The table below holds 7 crystals that contain hafnium. Its columns give the minimum direct gap and effective hole mass. The values come from calculations with PBE in CP2K 2026.2. Structure relaxation was done separately, with PBEsol. Mean atomic mass needs no calculation of the crystal. The formula fixes it.

| crystal | structure | mean atomic mass (u) | minimum direct gap (eV) | hole mass (mₑ) |
|---|---|---|---|---|
| HfTi2SiO8 | Pmm2 | 36 | 2.061 | 1.92 |
| Hf2SiSnO8 | Cmm2 | 53 | 2.861 | 2.04 |
| Hf2AgN3 | R-3m | 84 | 1.999 | 1.80 |
| ZrHf2O6 | P-3m1 | 60 | 3.913 | 0.72 |
| Zr2HfTiO8 | I-4 | 45 | 3.475 | 1.59 |
| HfGeO4 | P2_12_12 | 53 | 3.131 | 1.55 |
| ZrHfPb2O6 | R3m | 78 | 3.007 | 0.76 |

Of all crystals in the table, Hf2SiSnO8 has the largest effective hole mass, at 2.04 mₑ. The smallest effective hole mass belongs to ZrHf2O6, at 0.72 mₑ. The effective hole mass and the minimum direct gap tend to move in opposite directions. A larger effective hole mass mostly comes with a smaller minimum direct gap. One exception is Hf2SiSnO8 against Hf2AgN3. Hf2SiSnO8 has the larger effective hole mass (2.04 mₑ against 1.80 mₑ). Yet its minimum direct gap is larger: 2.861 eV against 1.999 eV. We see the same break with Zr2HfTiO8 and ZrHfPb2O6. For Zr2HfTiO8, the effective hole mass is 1.59 mₑ. For ZrHfPb2O6, it is 0.76 mₑ. So Zr2HfTiO8 has the larger effective hole mass of the two. Still, its minimum direct gap is larger: 3.475 eV for Zr2HfTiO8 and 3.007 eV for ZrHfPb2O6. Split the table into two groups. The 3 crystals that contain zirconium average 1.02 mₑ in effective hole mass. The rest average 1.83 mₑ.